The volume per atom, band gap and density of 9 crystals of three elements follow, all computed in VASP with PBE0.

```
crystal           volume per atom (Å³)  band gap (eV)  density (g/cm³)
Pb4TeSe3 (Cmmm)                  30.53          1.243             8.11
AlAuTe2 (I-42d)                  29.89          1.759             6.66
ScInN2 (P-4m2)                   14.94          3.015             5.22
Bi2SeO2 (I4/mmm)                 18.39          1.813             9.55
AlAgTe2 (I-42d)                  30.72          2.699             5.27
Sb2SeO2 (I4/mmm)                 16.60          1.139             7.09
AlCuTe2 (I-42d)                  27.66          2.826             5.19
HgPbS2 (P-4m2)                   30.63          1.883             6.40
GaCuSe2 (I-42d)                  22.10          2.006             5.47
```

Of all entries, ScInN2 has the largest band gap, 3.015 eV, and Sb2SeO2 the smallest, 1.139 eV. A higher density mostly comes with a smaller band gap.

Not every pair follows the rule. The density of Bi2SeO2 is higher than that of Sb2SeO2, 9.55 g/cm³ against 7.09 g/cm³, yet its band gap, 1.813 eV, is larger than that of Sb2SeO2, 1.139 eV. Averaged over the 4 crystals that contain selenium, the band gap is 1.550 eV. The others average 2.436 eV. The series AlCuTe2 2.826 eV, AlAgTe2 2.699 eV, AlAuTe2 1.759 eV shows the band gap decreasing steadily down the group.